The table below lists static permittivity, volume per atom, band gap and refractive index for 12 crystals of space group Pnnm, all calculated at the PBEsol level with VASP.

| crystal | static relative permittivity | volume per atom (Å³) | band gap (eV) | long-wavelength refractive index |
|---|---|---|---|---|
| CaF2 | 6.7 | 15.74 | 6.80 | 1.457 |
| SrCl2 | 7.4 | 32.56 | 5.27 | 1.631 |
| MgCl2 | 7.9 | 21.27 | 4.82 | 1.760 |
| CaBr2 | 7.5 | 31.94 | 4.50 | 1.821 |
| CN | 6.7 | 6.14 | 3.76 | 2.300 |
| CaI2 | 7.8 | 39.89 | 3.33 | 1.996 |
| CdCl2 | 11.8 | 24.34 | 2.60 | 1.971 |
| AlS | 9.0 | 22.57 | 1.76 | 2.465 |
| Mg2C3 | 10.7 | 12.48 | 1.56 | 2.365 |
| SiN | 8.5 | 12.56 | 1.51 | 2.312 |
| AlGaCu2O4 | 9.9 | 10.44 | 1.49 | 2.403 |
| GaSe | 12.7 | 25.70 | 1.14 | 2.964 |

The highest refractive index in the table belongs to GaSe, at 2.964, and the lowest to CaF2, at 1.457. With some exceptions, the crystals whose band gap is larger show a lower refractive index. The trend does not hold for CN and CdCl2. Although CN has the larger band gap (3.76 eV against 2.60 eV), its refractive index is higher: 2.300 against 1.971.